### Computed maximum atomic spin moment and gap between filled and empty levels for point defects in crystals that contain titanium

The table lists the maximum atomic spin moment and gap between filled and empty levels of 10 point defects in crystals that contain titanium, calculated with HSEsol in the unnamed code. The crystal structures had been relaxed beforehand with r2SCAN.

| crystal | crystal structure | defect | max. spin moment of an atom (μB) | gap between filled and empty levels (eV) |
|---|---|---|---|---|
| TiSiC2 | Cm | As-doped, cell of 40 atoms | 0.11 | 0.63 |
| ZrHfTi2O8 | Cmm2 | Bi-doped, cell of 48 atoms | 0.13 | 0.84 |
| Mg2TiGeO6 | R3 | Ga-doped, cell of 40 atoms | 0.14 | 0.00 |
| NaTi2BiO6 | R3 | Sb-doped, cell of 40 atoms | 0.18 | 0.26 |
| TiZnO3 | R-3 | Zn vacancy, cell of 39 atoms | 0.26 | 0.00 |
| TiO2 | P4_2/mnm | H-doped, cell of 24 atoms | 0.28 | 0.29 |
| SrLiTiH6 | F-43m | Cd-doped, cell of 36 atoms | 0.66 | 0.00 |
| Ti2SiGeO8 | Immm | Ti vacancy, cell of 35 atoms | 0.71 | 0.00 |
| ZrTi3O8 | P2 | Ti vacancy (site 1 of 3), cell of 23 atoms | 0.80 | 1.63 |
| Zr2HfTiO8 | I-42m | V-doped, cell of 60 atoms | 0.93 | 3.32 |

There is no clear relation between maximum atomic spin moment and gap between filled and empty levels in this table. Splitting the table into the 3 crystals that contain zirconium and the rest gives mean gaps between filled and empty levels of 1.93 eV and 0.17 eV.